### Crystals of space group P6_3mc, with formation energy, Poisson's ratio, elastic constant C13 and elastic constant C11

Below are 7 crystals of space group P6_3mc, each with its formation energy, Poisson's ratio, elastic constant C13 and elastic constant C11 as calculated with PET-OMAD-S in UPET 0.3.1.

| crystal | formation energy (eV/atom) | Poisson's ratio | C13 (GPa) | C11 (GPa) |
|---|---|---|---|---|
| NaSnN | −0.17 | 0.21 | 9 | 163 |
| NaSnP | −0.31 | 0.25 | 16 | 71 |
| NaSnAs | −0.31 | 0.26 | 16 | 59 |
| CdHgS2 | −0.41 | 0.38 | 43 | 82 |
| BeHgS2 | −0.52 | 0.31 | 48 | 91 |
| TiAlWC | −0.51 | 0.23 | 106 | 306 |
| MoSiC2 | 0.27 | 0.34 | 143 | 318 |

In this table the formation energy and the elastic constant C13 show no clear relation. BeHgS2 (formation energy −0.52 eV/atom) and TiAlWC (formation energy −0.51 eV/atom) are nearly level in formation energy. In elastic constant C13 they differ clearly, 48 GPa against 106 GPa. The formation energy ranges from −0.52 eV/atom for BeHgS2 up to 0.27 eV/atom for MoSiC2.